## Table of density and lattice parameter a for crystals of the CsCl type that contain silicon

Below are 10 crystals of the CsCl type that contain silicon with their density and lattice parameter a. The values come from SevenNet-l3i5 calculations run in SevenNet 0.13.0.

| crystal | density (g/cm³) | a (Å) |
|---|---|---|
| FeSi | 6.51 | 2.7769 |
| CoSi | 6.70 | 2.7831 |
| MnSi | 6.16 | 2.8179 |
| NiSi | 6.38 | 2.8267 |
| RuSi | 8.44 | 2.9397 |
| IrSi | 13.47 | 3.0057 |
| WSi | 12.28 | 3.0601 |
| TiSi | 4.25 | 3.0970 |
| SiSn | 5.71 | 3.4954 |
| SiPb | 8.15 | 3.6328 |

Between the density and the lattice parameter a, this table shows no clear connection. Among these crystals, SiPb has the largest lattice parameter a (3.6328 Å) and FeSi the smallest lattice parameter a (2.7769 Å).